The table below gives the shear modulus and elastic constant C11 of 9 crystals that contain oxygen, as calculated with CHGNet 0.3.0 in the chgnet package.

```
crystal                    shear modulus (GPa)  C11 (GPa)
SnPbO3 (cubic perovskite)                   56      229.4
SnO2 (P4_2/mnm)                             55      171.2
LaScFeBiO6 (R3)                             45      200.6
Hf2AgSbO6 (R3)                              29      145.1
NaLuCo4O8 (F-43m)                           27      139.8
Ba2NbBiO6 (P4/mmm)                          36      227.9
SiO2 (P3_121)                               38       89.6
WO3 (P4/nmm)                                80      297.0
SrSnO3 (cubic perovskite)                   69      279.6
```

Taken as a whole, the table shows a higher elastic constant C11 for crystals whose shear modulus is higher. The tendency does not hold for SnO2 and Ba2NbBiO6. With a shear modulus of 55 GPa, SnO2 lies above Ba2NbBiO6 at 36 GPa, yet the elastic constant C11 of SnO2 is lower, with 171.2 GPa against 227.9 GPa.

Of the crystals listed, 3 contain tin. Their mean shear modulus is 60 GPa, compared with 42 GPa for the others. The highest shear modulus in the table belongs to WO3 (80 GPa). The lowest is that of NaLuCo4O8 (27 GPa).